The table covers 10 crystals of space group P2/m that contain silicon. Each row gives lattice parameter b, mean nearest-neighbour distance and band gap as calculated with PBE, using Quantum ESPRESSO.

| crystal | b (Å) | mean nearest-neighbour distance (Å) | band gap (eV) |
|---|---|---|---|
| Hf3SiO8 | 3.15 | 1.97 | 3.011 |
| Zr3SiO8 | 3.17 | 1.97 | 2.638 |
| Ti3SiO8 | 2.90 | 1.88 | 1.507 |
| ZrSi2GeO8 | 2.89 | 1.85 | 1.476 |
| Si3Ge | 3.90 | 2.38 | 0.246 |
| SrCaAl4Si4 | 4.19 | 2.63 | 0.000 |
| Ni2PtSi4Ge | 3.64 | 2.36 | 0.000 |
| LaAlAu3Si | 4.45 | 2.78 | 0.000 |
| Zr4Si3Ge | 3.96 | 2.73 | 0.000 |
| Si3C | 3.41 | 1.96 | 0.000 |

I see a tendency for the mean nearest-neighbour distance to be larger in crystals whose lattice parameter b is larger. Si3C and Hf3SiO8 go against this: Si3C has the larger lattice parameter b (3.41 Å against 3.15 Å), yet its mean nearest-neighbour distance is smaller, 1.96 Å against 1.97 Å. LaAlAu3Si has the largest mean nearest-neighbour distance in the table, 2.78 Å, and ZrSi2GeO8 the smallest, 1.85 Å. Keep in mind that PBE tends to give smaller band gaps than measurements do.